### Crystals of four elements and their calculated density, formation energy and mean nearest-neighbour distance

The density, formation energy and mean nearest-neighbour distance given here for 7 crystals of four elements were obtained by calculation, with PBEsol as the method and the unnamed code as the code. The mean atomic mass is taken from the chemical formula and does not depend on the calculations.

```
crystal     structure  mean atomic mass (u)  density (g/cm³)  formation energy (eV/atom)  mean nearest-neighbour distance (Å)
Sn3PbSeS3        Immm                  92.3            6.171                     -0.4818                                 2.90
ZnCoPt2O4        P2/m                  72.3           11.282                     -0.8830                                 1.92
ZrTiWSi6           P2                  54.6            6.311                     -0.5741                                 2.55
Al5SbAs3P         R3m                  51.2            3.618                     -0.3670                                 2.45
LiZr4CuS8       F-43m                  49.4            4.122                     -1.5086                                 2.37
YSc7In4N12       I4mm                  43.0            5.977                     -1.2456                                 2.24
K3NaS2O8        P-3m1                  23.7            2.713                     -1.9483                                 1.81
```

- Among all entries, Sn3PbSeS3 shows the largest mean nearest-neighbour distance and K3NaS2O8 the smallest mean nearest-neighbour distance, with values of 2.90 Å and 1.81 Å respectively.
- In general, a larger mean nearest-neighbour distance goes along with a higher formation energy in these crystals, with some exceptions.
- One exception is LiZr4CuS8 compared with ZnCoPt2O4. Although the mean nearest-neighbour distance of LiZr4CuS8 is larger, at 2.37 Å against 1.92 Å, its formation energy of -1.5086 eV/atom is lower than the -0.8830 eV/atom of ZnCoPt2O4.